We calculated the volume per atom and density of 10 crystals of three elements with r2SCAN, using VASP 6.6.1. The results are listed below.

| crystal | volume per atom (Å³) | density (g/cm³) |
|---|---|---|
| ScHO2 (R-3m) | 10.06 | 3.217 |
| Al2Si2C (R-3m) | 12.71 | 3.192 |
| Y3AlN4 (P3m1) | 16.21 | 4.477 |
| CdP2C (P-4m2) | 16.31 | 4.745 |
| Ga4AsP3 (Amm2) | 20.85 | 4.448 |
| YCuSe3 (cubic perovskite) | 21.86 | 5.915 |
| NiBTe3 (cubic perovskite) | 25.55 | 5.879 |
| NaTlS2 (P-4m2) | 27.96 | 4.328 |
| GeSb4Te7 (P-3m1) | 33.00 | 6.092 |
| K3SBr (Pm-3m) | 42.24 | 1.803 |

Of all entries, GeSb4Te7 has the highest density (6.092 g/cm³) and K3SBr the lowest density (1.803 g/cm³). Sorting the rows by density leaves the volume per atom without any recognisable pattern. Density equals the mean atomic mass divided by the volume per atom. With the mass in u and the volume in Å³, multiplying by 1.6605 gives the density in g/cm³.